### Crystals of space group P3m1: densities of states near the Fermi level

Below are 6 crystals of space group P3m1. Their densities of states near the Fermi level come from calculations with r2SCAN in VASP 6.6.1. The relaxation of the structures was done beforehand, with PBEsol. The column with the mean atomic mass needs no calculation. The formula is enough to find it.

\begin{tabular}{lrr}
\hline
crystal & DOS within 0.2 eV of the Fermi level (states/eV per atom) & mean atomic mass (u) \\
\hline
SiPbSb2 & 0.23 & 119.7 \\
SiGe2Pb & 0.16 & 95.1 \\
V3CrMoN5 & 0.48 & 37.1 \\
TiW3CN3 & 0.40 & 81.7 \\
TaNbVC3 & 0.40 & 60.1 \\
Al6CoIr3 & 0.55 & 79.7 \\
\hline
\end{tabular}

In most cases, a higher mean atomic mass goes with a lower density of states near the Fermi level. There may be exceptions. An exception is SiPbSb2. Its mean atomic mass is higher than that of SiGe2Pb, at 119.7 u against 95.1 u. Its density of states near the Fermi level is higher, though, at 0.23 states/eV per atom against 0.16 states/eV per atom. The highest density of states near the Fermi level belongs to Al6CoIr3, with 0.55 states/eV per atom. The lowest density of states near the Fermi level belongs to SiGe2Pb, with 0.16 states/eV per atom.